Shear modulus and Debye temperature of crystals of space group C222

Here you will find calculated values of the shear modulus and Debye temperature for 12 crystals of space group C222. The calculations were done with SevenNet-0 in SevenNet.

```
crystal      shear modulus (GPa)  elastic Debye temperature (K)
AlIn3Au2Sb6                  8.0                            120
CoAuSn8                      9.4                            124
Al8NiCuIr2                  12.1                            186
In6SbAsP4                   19.9                            220
AlGa2As3                    28.8                            291
ZrHfNb2O8                   27.3                            305
W2MoSi6                     41.2                            310
HfTa2Si6                    61.4                            359
Ta2WSi6                     64.6                            365
TaNbV2O8                    41.2                            395
ZrHfGe2O8                   51.0                            423
Zr2HfSiO8                   48.8                            426
```

As a general tendency, the Debye temperature is higher where the shear modulus is higher. Not every pair follows the trend. Ta2WSi6, whose shear modulus is higher than that of Zr2HfSiO8 (64.6 GPa versus 48.8 GPa), has a Debye temperature of 365 K, which is lower than the 426 K found for Zr2HfSiO8.